To get a feel for how such data can be read, we start from a table of 6 crystals of two elements. Their maximum zone-centre phonon frequency without LO shift and volume per atom were calculated with r2SCAN+SOC in the unnamed code.

```
crystal,"max. phonon at Γ, no LO shift (cm⁻¹)",volume per atom (Å³)
La3Pb (Cu3Au type),99,32.55
CdSe (wurtzite),184,28.84
GaSb (zinc blende),223,28.82
NbZn2 (cubic Laves),329,14.72
ZrN (rock salt),488,12.06
InN (wurtzite),573,15.58
```

The volume per atom and the maximum zone-centre phonon frequency without LO shift generally move in opposite directions here: where the volume per atom is larger, the maximum zone-centre phonon frequency without LO shift is usually lower. The comparison of InN with NbZn2 goes against the trend. Although InN has the larger volume per atom of the two, 15.58 Å³ rather than 14.72 Å³, its maximum zone-centre phonon frequency without LO shift is higher: 573 cm⁻¹ against 329 cm⁻¹. Of all the crystals listed, La3Pb has the largest volume per atom (32.55 Å³) and ZrN the smallest (12.06 Å³).